**Calculated band gaps for crystals of space group R-3 that contain oxygen**

The table lists band gaps for 9 crystals of space group R-3 that contain oxygen, calculated with LDA in SIESTA. The crystal structures had been relaxed with PBEsol before these calculations. The mean atomic mass is fixed by the chemical formula rather than computed. These results do not show that each crystal can be made. Some of them exist only on paper.

```
crystal	mean atomic mass (u)	band gap (eV)
CdSnO3	55.8	0.95
NbVIn2O6	46.9	0.00
ScInO3	41.6	3.24
Li2TaNbO6	38.4	2.71
ScGaO3	32.5	4.20
SrSnB2O6	32.4	3.69
LiNbO3	29.6	3.87
MgGeO3	29.0	3.77
CaSnB2O6	27.6	3.80
```

For the band gap, the two ends of the table are NbVIn2O6 at 0.00 eV and ScGaO3 at 4.20 eV. There is a tendency for the mean atomic mass to be lower in crystals whose band gap is larger. An exception appears with ScGaO3 (band gap 4.20 eV, mean atomic mass 32.5 u) and MgGeO3 (band gap 3.77 eV, mean atomic mass 29.0 u): the crystal with the larger band gap, ScGaO3, has the higher mean atomic mass.